For 7 single layers, we calculated the electron affinity and mean nearest-neighbour distance with PW91 in VASP, and the results are collected in the table below.

```
crystal  electron affinity (eV)  mean nearest-neighbour distance (Å)
GaInS2                     4.49                                 2.40
MoTe2                      3.89                                 2.74
HfSeS                      5.05                                 2.60
CoBrCl                     5.97                                 2.48
GaInSe2                    4.45                                 2.53
PbBrCl                     4.31                                 2.97
GaInTe2                    4.08                                 2.68
```

With few exceptions, the mean nearest-neighbour distance is smaller where the electron affinity is larger. Exceptions do occur. HfSeS has a larger electron affinity than GaInS2 (5.05 eV against 4.49 eV), yet its mean nearest-neighbour distance is larger (2.60 Å against 2.40 Å). Of all entries, CoBrCl has the largest electron affinity (5.97 eV) and MoTe2 the smallest (3.89 eV).